We calculated the c-axis lattice thermal conductivity at 300 K and minimum optical phonon frequency for 10 crystals of three elements using r2SCAN in the unnamed code, and the results are gathered in the table. The mean atomic mass column is derived from the formula and is not a computed property.

```
crystal    structure  c-axis lattice thermal conductivity at 300 K (W/(m K))  mean atomic mass (u)  min. optical phonon at Γ (cm⁻¹)
BeGeAs2        I-42d                                                    45.5                 57.87                            106.2
GaIn2N3        I-4m2                                                    56.0                 56.90                            104.6
Al5GaN6         P3m1                                                    63.7                 24.06                            101.9
Al2In3N5       I-4m2                                                    31.8                 46.85                             87.9
GaAl3As4         R3m                                                    33.2                 56.29                             57.5
AlIn2P3         P3m1                                                    27.2                 58.26                             52.2
Cd2TeSe        I-42d                                                     4.9                107.85                             38.5
ZnCd2Se3        P3m1                                                     5.1                 87.85                             31.1
MgCd2Se3        P3m1                                                     4.1                 81.01                             22.9
Ga2In5Sb7        R3m                                                     8.2                111.85                             21.7
```

The highest minimum optical phonon frequency in the table belongs to BeGeAs2, at 106.2 cm⁻¹. At the other end, Ga2In5Sb7 has the lowest minimum optical phonon frequency, at 21.7 cm⁻¹. There is a general tendency for a higher minimum optical phonon frequency to go with a higher c-axis lattice thermal conductivity at 300 K. Do not expect it to hold for every pair. A case that breaks the pattern is BeGeAs2. Its minimum optical phonon frequency of 106.2 cm⁻¹ is higher than the 101.9 cm⁻¹ of Al5GaN6, and yet its c-axis lattice thermal conductivity at 300 K, at 45.5 W/(m K), is lower than the 63.7 W/(m K) of Al5GaN6.